# Table of volume per atom and density for crystals of the NiAs type

The following values of volume per atom and density for 7 crystals of the NiAs type are calculated, not measured. The calculations used PBE as implemented in the unnamed code. No calculation is needed for the mean atomic mass, which is determined by the formula.

| crystal | volume per atom (Å³) | mean atomic mass (u) | density (g/cm³) |
|---|---|---|---|
| BaTe | 43.8 | 132.5 | 5.0 |
| TiC | 10.2 | 29.9 | 4.9 |
| WSb | 21.8 | 152.8 | 11.6 |
| HfC | 12.6 | 95.3 | 12.6 |
| NbP | 16.0 | 61.9 | 6.4 |
| ZrC | 13.0 | 51.6 | 6.6 |
| BP | 10.3 | 20.9 | 3.4 |

The density ranges from 3.4 g/cm³ for BP to 12.6 g/cm³ for HfC. Crystals with a higher density generally have a higher mean atomic mass as well, though not without exception. ZrC and BaTe run against this trend. The density of ZrC is higher (6.6 g/cm³ versus 5.0 g/cm³), while its mean atomic mass is lower (51.6 u versus 132.5 u). Although the atoms of BaTe are heavier, it is the less dense of the two, because they take up more room: 43.8 Å³ per atom against 13.0 Å³ for ZrC. Density is mean atomic mass divided by volume per atom, so the larger volume more than offsets the extra mass. For TiC 4.9 g/cm³, ZrC 6.6 g/cm³, HfC 12.6 g/cm³, which differ only in one element taken from successive rows of the same group, the density rises each time.